### Computed Young's modulus, Debye temperature and minimum optical phonon frequency of crystals that contain oxygen

Listed here are 14 crystals that contain oxygen together with their Young's modulus, Debye temperature and minimum optical phonon frequency. The calculations used PBEsol as implemented in VASP.

| crystal | Young's modulus (GPa) | elastic Debye temperature (K) | min. optical phonon at Γ (cm⁻¹) |
|---|---|---|---|
| CaNbO3 (cubic perovskite) | 178.89 | 536.77 | −88.58 |
| Cd4SiGeO8 (P3m1) | 76.41 | 304.26 | 19.73 |
| TiWO5 (Pmc2_1) | 40.02 | 241.41 | 26.95 |
| WPbO4 (I4_1/a) | 67.74 | 234.22 | 52.01 |
| TlSbO3 (R-3) | 49.50 | 213.32 | 54.77 |
| NaPTeH2O3 (Cm) | 30.28 | 259.54 | 63.35 |
| Si2GeSnO8 (C2) | 42.37 | 327.15 | 67.21 |
| Zr3HfO8 (I-42m) | 201.30 | 483.83 | 85.31 |
| LuAsO4 (I4_1/amd) | 167.96 | 436.81 | 85.48 |
| Hf2GeSnO8 (P2/m) | 268.50 | 526.58 | 86.65 |
| Be4Te3O (P-43m) | 115.66 | 380.48 | 98.12 |
| SiSn3O8 (Immm) | 236.09 | 560.77 | 98.81 |
| YAlO3 (R32) | 205.83 | 599.07 | 124.69 |
| BBiO4 (I-4) | 30.97 | 199.72 | 160.39 |

As a rule, the entries with a higher Debye temperature are also those with a higher Young's modulus. Compare NaPTeH2O3 with TlSbO3. NaPTeH2O3 has the higher Debye temperature, 259.54 K against 213.32 K, and still its Young's modulus of 30.28 GPa is lower than the 49.50 GPa of TlSbO3. Another case runs against the tendency. The Debye temperature of Si2GeSnO8 (327.15 K) is higher than that of WPbO4 (234.22 K), whereas the Young's modulus of Si2GeSnO8 (42.37 GPa) is lower than the Young's modulus of WPbO4 (67.74 GPa). Averaged over the 3 crystals that contain tin, the Young's modulus is 182.32 GPa. The remaining crystals average 105.87 GPa. A negative phonon frequency in this table marks an imaginary mode, and such a mode shows that the structure is not stable in this form. These results say nothing about whether every crystal here can be made. Some are known only on paper.